The table below lists the density and maximum zone-centre phonon frequency without LO shift of 6 crystals of space group P6_3/mmc that contain hydrogen, calculated at the PBEsol level with VASP. The column of mean atomic masses is derived from the formulas and is not a result of the calculations.

```
crystal  density (g/cm³)  max. phonon at Γ, no LO shift (cm⁻¹)  mean atomic mass (u)
SrHCl              3.567                                  1024                  41.4
BaH2               4.697                                   959                  46.4
BaHCl              4.337                                   911                  57.9
LiH                0.724                                  1009                   4.0
CaHCl              2.577                                  1091                  25.5
NaH                1.226                                   807                  12.0
```

The maximum zone-centre phonon frequency without LO shift does not follow the mean atomic mass in any evident way across this set. The maximum zone-centre phonon frequency without LO shift is highest for CaHCl (1091 cm⁻¹) and lowest for NaH (807 cm⁻¹). The 3 crystals that contain chlorine have a mean maximum zone-centre phonon frequency without LO shift of 1009 cm⁻¹, while the remaining ones average 925 cm⁻¹. Replacing one element by its heavier group neighbour lowers the maximum zone-centre phonon frequency without LO shift at each step of the series CaHCl 1091 cm⁻¹, SrHCl 1024 cm⁻¹, BaHCl 911 cm⁻¹.